Calculated values, WC in SIESTA: lattice parameter a, band gap and effective electron mass for 6 crystals with the rock-salt structure, one row per crystal.

```
crystal,a (Å),band gap (eV),electron mass (mₑ)
SrO,5.13,3.169,0.486
LiCl,5.08,6.502,0.429
BaS,6.35,2.187,0.399
NaCl,5.63,5.092,0.395
SrS,5.98,2.398,0.389
SrSe,6.21,2.353,0.352
```

- As a rough rule, a larger band gap comes with a smaller lattice parameter a in these crystals.
- I note NaCl as an exception. Against SrO, it has the larger band gap (5.092 eV against 3.169 eV), while its lattice parameter a is larger (5.63 Å against 5.13 Å).
- Replacing one element by the next in its group, SrO 3.169 eV, SrS 2.398 eV, SrSe 2.353 eV, lowers the band gap each time.

Measured band gaps are usually larger than what WC gives.